For each of 10 films that contain caesium, the file records the band gap, electron affinity and ionisation energy as calculated with PBE+D3(BJ) using CP2K. Geometry relaxation was done separately with PBE, and the resulting structures were used as they stood.

```
crystal          crystal structure                    film  band gap (eV)  electron affinity (eV)  ionisation energy (eV)
CsBiF6(11-20)                  R-3                  12.4 Å           2.66                   6.855                    9.52
Cs2PbCl6(111)                Fm-3m                  12.5 Å           1.66                   5.332                    7.00
CsKSnCl6(110)                F-43m                   3.7 Å           2.90                   4.179                    7.07
CsLiTeO4(100)                  I-4                  15.1 Å           2.62                   4.078                    6.70
CsGaS2(001)                   C2/c                  13.8 Å           2.63                   2.582                    5.21
Cs2TeC2SN2(100)                  –  8 Å, Te at the surface           3.57                   1.488                    5.06
CsCSN(100)                       –   8 Å, S at the surface           4.03                   1.359                    5.38
Cs2O(11-20)                   R-3m                   4.3 Å           0.79                   1.292                    2.08
Cs2C2SN2O(100)                   –   8 Å, O at the surface           4.14                   1.084                    5.23
CsH(110)                 CsCl type                  16.3 Å           2.25                   0.546                    2.79
```

Across the set, electron affinity ranges from 0.546 eV for CsH(110) to 6.855 eV for CsBiF6(11-20). There is a broad tendency for a higher ionisation energy to go with a larger electron affinity. The trend does not hold for CsCSN(100) and CsGaS2(001). Although CsCSN(100) has the higher ionisation energy of the two (5.38 eV versus 5.21 eV), its electron affinity of 1.359 eV is smaller than that of CsGaS2(001) (2.582 eV). The same holds for Cs2C2SN2O(100) compared with Cs2TeC2SN2(100): although the ionisation energy of Cs2C2SN2O(100) (5.23 eV) is higher than that of Cs2TeC2SN2(100) (5.06 eV), the electron affinity of Cs2C2SN2O(100) is smaller, at 1.084 eV against 1.488 eV. The mean electron affinity is 1.310 eV for the 3 crystals that contain carbon and 3.552 eV for those that do not.